**Summary of formation energy, volume per atom and elastic constant C33 in crystals that contain lead**

PET-OMat-S calculations in UPET give the formation energy, volume per atom and elastic constant C33 shown below for 13 crystals that contain lead.

| crystal | structure | formation energy (eV/atom) | volume per atom (Å³) | C33 (GPa) |
|---|---|---|---|---|
| SrLi2PbH6 | P4/mmm | -0.197 | 10.866 | 93.2 |
| Si7Ge2Pb | R3m | 0.159 | 22.774 | 139.0 |
| Si5Pb | P3m1 | 0.245 | 23.351 | 133.6 |
| CaMnPb2 | I4/mmm | -0.036 | 27.296 | 38.4 |
| ZnPb2TeSe2 | P-3m1 | -0.401 | 27.757 | 81.7 |
| Pb7Se3S4 | R-3m | -0.555 | 28.305 | 67.4 |
| Pb3C | P-4m2 | 0.821 | 28.587 | 90.9 |
| Sn2Pb2TeSe2S | P4/mmm | -0.427 | 29.724 | 112.2 |
| Pb5TeSe4 | R-3m | -0.533 | 31.079 | 59.2 |
| MgPbSeS | P3m1 | -0.813 | 31.388 | 55.4 |
| HgPb3Te4 | R-3m | -0.292 | 33.831 | 50.5 |
| NaPbSb | P4/nmm | -0.171 | 34.633 | 34.4 |
| HgPbTeS | P3m1 | -0.153 | 35.852 | 27.6 |

A larger volume per atom mostly goes with a lower elastic constant C33. This does not hold for Sn2Pb2TeSe2S and CaMnPb2. Although Sn2Pb2TeSe2S has the larger volume per atom (29.724 Å³ against 27.296 Å³), its elastic constant C33 of 112.2 GPa is higher than the 38.4 GPa of CaMnPb2. Compared with SrLi2PbH6, Si5Pb too has a larger volume per atom (23.351 Å³ to 10.866 Å³) and yet a higher elastic constant C33 (133.6 GPa to 93.2 GPa). Of all entries, Si7Ge2Pb has the highest elastic constant C33, at 139.0 GPa, and HgPbTeS the lowest, at 27.6 GPa.